**Calculated defect formation energy and maximum atomic spin moment: point defects in crystals that contain silicon**

Here we have 8 point defects in crystals that contain silicon, and for each one the table lists the defect formation energy and maximum atomic spin moment, all calculated with PBEsol in SIESTA.

```
crystal     crystal structure                                                                 defect  defect formation energy (eV)  max. spin moment of an atom (μB)
Zr2SiGeO8                 I-4                             Zr vacancy (site 2 of 2), cell of 23 atoms                         17.11                              0.84
ZrSiO4               I4_1/amd                                           Si vacancy, cell of 35 atoms                         14.83                              0.81
La2Ti2SiO9               C2/m                             La vacancy (7-fold site), cell of 27 atoms                         14.30                              0.76
HfSiO4                 I4_1/a                                           Si vacancy, cell of 23 atoms                         13.87                              0.72
SnSiO4                   Cmmm  Si vacancy, +0.8% biaxial strain in the (001) plane, cell of 23 atoms                         12.95                              0.59
Si2GeN4                P2_1/m                             Si vacancy (site 1 of 2), cell of 27 atoms                         11.58                              0.82
SiGe                       Cm                             Si vacancy (site 4 of 4), cell of 31 atoms                          2.39                              0.00
Mg2Si            antifluorite                                    Si-on-Mg antisite, cell of 24 atoms                          1.73                              0.00
```

On the whole, maximum atomic spin moment and defect formation energy go up together, in the sense that crystals whose maximum atomic spin moment is larger mostly have a higher defect formation energy. Take the Si vacancy in Si2GeN4 and the La vacancy in La2Ti2SiO9, though. The maximum atomic spin moment of the Si vacancy in Si2GeN4 is larger, 0.82 μB to 0.76 μB, but its defect formation energy, at 11.58 eV, is lower than the 14.30 eV of the La vacancy in La2Ti2SiO9. Of all the crystals here, the Zr vacancy in Zr2SiGeO8 gives the highest defect formation energy, 17.11 eV, and the Si-on-Mg antisite in Mg2Si the lowest defect formation energy, 1.73 eV. We take neutral defects, and the energies refer to atoms exchanged with the pure elements.